The lattice parameter b, mean nearest-neighbour distance and density of states near the Fermi level below were calculated for 10 crystals of space group Immm that contain gallium with PBEsol, using VASP 6.6.1. Mean atomic masses are fixed by the formulas and need no calculation.

\begin{tabular}{lrrrr}
\hline
crystal & b (Å) & mean nearest-neighbour distance (Å) & DOS within 0.2 eV of the Fermi level (states/eV per atom) & mean atomic mass (u) \\
\hline
Ga3RuC4 & 4.10 & 1.81 & 0.176 & 44.79 \\
Ga4Mo & 5.92 & 2.44 & 0.248 & 74.97 \\
Hf3GaN2 & 5.01 & 2.25 & 0.281 & 105.53 \\
CrGa4 & 5.58 & 2.45 & 0.302 & 66.18 \\
GaIn2Te2Se & 6.03 & 2.89 & 0.356 & 105.59 \\
Al3Ga2 & 4.12 & 2.78 & 0.392 & 44.08 \\
GaIn3Te3Se & 6.05 & 2.92 & 0.397 & 109.49 \\
GaBSbAs & 5.33 & 2.52 & 0.413 & 69.30 \\
GaIn2As2P & 5.52 & 2.67 & 0.532 & 80.03 \\
Mn3Ga4 & 4.04 & 2.48 & 0.700 & 63.39 \\
\hline
\end{tabular}

Of all entries, GaIn3Te3Se has the largest lattice parameter b (6.05 Å) and Mn3Ga4 the smallest (4.04 Å). By and large, the crystals with the larger lattice parameter b are also those with the higher mean atomic mass. Against this tendency, the lattice parameter b of CrGa4 exceeds that of Hf3GaN2 (5.58 Å against 5.01 Å), while its mean atomic mass is lower: 66.18 u against 105.53 u. Averaged over the 3 crystals that contain indium, the lattice parameter b is 5.87 Å. Over the remaining crystals it is 4.87 Å.